Calculated elastic constant C11, volume per atom and bulk modulus of crystals that contain germanium

For 15 crystals that contain germanium, the elastic constant C11, volume per atom and bulk modulus were calculated in MACE with MACE-MPA-0, and the table collects the results.

```json
[
  {"crystal": "TaCoSi2Ge2 (R3m)", "C11 (GPa)": 181, "volume per atom (Å³)": 15.524, "bulk modulus (GPa)": 142.56},
  {"crystal": "Ca2TiGeO6 (R3)", "C11 (GPa)": 259, "volume per atom (Å³)": 12.235, "bulk modulus (GPa)": 135.12},
  {"crystal": "Ti2Pt2SiGe (R3m)", "C11 (GPa)": 249, "volume per atom (Å³)": 17.544, "bulk modulus (GPa)": 168.61},
  {"crystal": "ZrHfGe2O8 (P422)", "C11 (GPa)": 316, "volume per atom (Å³)": 10.571, "bulk modulus (GPa)": 223.17},
  {"crystal": "Ge11C (P3m1)", "C11 (GPa)": 126, "volume per atom (Å³)": 21.587, "bulk modulus (GPa)": 68.09},
  {"crystal": "ZnNi2Ge (Heusler)", "C11 (GPa)": 147, "volume per atom (Å³)": 12.360, "bulk modulus (GPa)": 145.05},
  {"crystal": "Si5Ge3Sn2 (R3m)", "C11 (GPa)": 113, "volume per atom (Å³)": 23.877, "bulk modulus (GPa)": 70.59},
  {"crystal": "Al2Ni7Ge2 (P-6m2)", "C11 (GPa)": 259, "volume per atom (Å³)": 12.482, "bulk modulus (GPa)": 155.35},
  {"crystal": "SiGe (wurtzite)", "C11 (GPa)": 139, "volume per atom (Å³)": 21.871, "bulk modulus (GPa)": 77.22},
  {"crystal": "Ge4SnSe5 (R-3m)", "C11 (GPa)": 96, "volume per atom (Å³)": 23.584, "bulk modulus (GPa)": 58.90},
  {"crystal": "SiGeO4 (F-43m)", "C11 (GPa)": 158, "volume per atom (Å³)": 19.183, "bulk modulus (GPa)": 128.16},
  {"crystal": "Ge3Sn5 (P-43m)", "C11 (GPa)": 54, "volume per atom (Å³)": 30.427, "bulk modulus (GPa)": 41.48},
  {"crystal": "Pd3Pt3Si2Ge (P-6)", "C11 (GPa)": 251, "volume per atom (Å³)": 15.048, "bulk modulus (GPa)": 184.05},
  {"crystal": "ZrHfGe2O8 (I-4m2)", "C11 (GPa)": 330, "volume per atom (Å³)": 12.038, "bulk modulus (GPa)": 193.94},
  {"crystal": "Ni2Pt2SiGe (P-6m2)", "C11 (GPa)": 257, "volume per atom (Å³)": 13.318, "bulk modulus (GPa)": 190.60}
]
```

- The bulk modulus ranged from 41.48 GPa for Ge3Sn5 to 223.17 GPa for ZrHfGe2O8 (P422).
- Where the bulk modulus was higher, the elastic constant C11 was usually higher too.
- A counterexample was Ti2Pt2SiGe compared with Ca2TiGeO6. Its bulk modulus of 168.61 GPa exceeded the 135.12 GPa of Ca2TiGeO6, but its elastic constant C11 of 249 GPa was lower than the 259 GPa of Ca2TiGeO6.
- A further exception appeared when Pd3Pt3Si2Ge was compared with Al2Ni7Ge2. Despite the higher bulk modulus of Pd3Pt3Si2Ge (184.05 GPa, against 155.35 GPa for Al2Ni7Ge2), the elastic constant C11 of Pd3Pt3Si2Ge came out lower: 251 GPa for Pd3Pt3Si2Ge and 259 GPa for Al2Ni7Ge2.
- For the crystals that contain tin, 3 in all, the mean bulk modulus came to 56.99 GPa. The others averaged 150.99 GPa.